The following table contains calculated values of shear modulus, Debye temperature and formation energy for 11 crystals of three elements. The calculations were carried out in VASP with BEEF-vdW. It should be kept in mind that the mean atomic mass follows from the formula and is not a result of the calculations.

| crystal | shear modulus (GPa) | mean atomic mass (u) | elastic Debye temperature (K) | formation energy (eV/atom) |
|---|---|---|---|---|
| Pb2SeS3 (Fmm2) | 19.23 | 98 | 197 | -0.38 |
| NaBeBi (P6_3/mmc) | 19.46 | 80 | 216 | 0.05 |
| CuInS2 (P-4m2) | 24.30 | 61 | 275 | -0.54 |
| ScAuO2 (R-3m) | 42.68 | 68 | 320 | -2.28 |
| Fe2CoSn (F-43m) | 59.34 | 72 | 362 | 0.02 |
| Zn3GaN4 (P-43m) | 41.70 | 40 | 402 | 0.38 |
| TiNbAl2 (P4/mmm) | 66.74 | 49 | 481 | -0.37 |
| MgHf3N4 (Pm-3m) | 179.18 | 77 | 584 | -1.61 |
| RuSiO4 (Cmmm) | 127.31 | 32 | 744 | -1.72 |
| TiCr3N4 (Pm-3m) | 162.86 | 32 | 828 | -0.70 |
| Zr2AlB6 (R-3m) | 185.53 | 30 | 918 | -0.64 |

The Debye temperature ranges from 197 K for Pb2SeS3 to 918 K for Zr2AlB6. A higher shear modulus mostly goes with a higher Debye temperature in this table, but not in every case. An exception to this tendency is formed by ScAuO2 and Zn3GaN4. The shear modulus of ScAuO2 is higher (42.68 GPa against 41.70 GPa), yet its Debye temperature (320 K) is lower than that of Zn3GaN4 (402 K).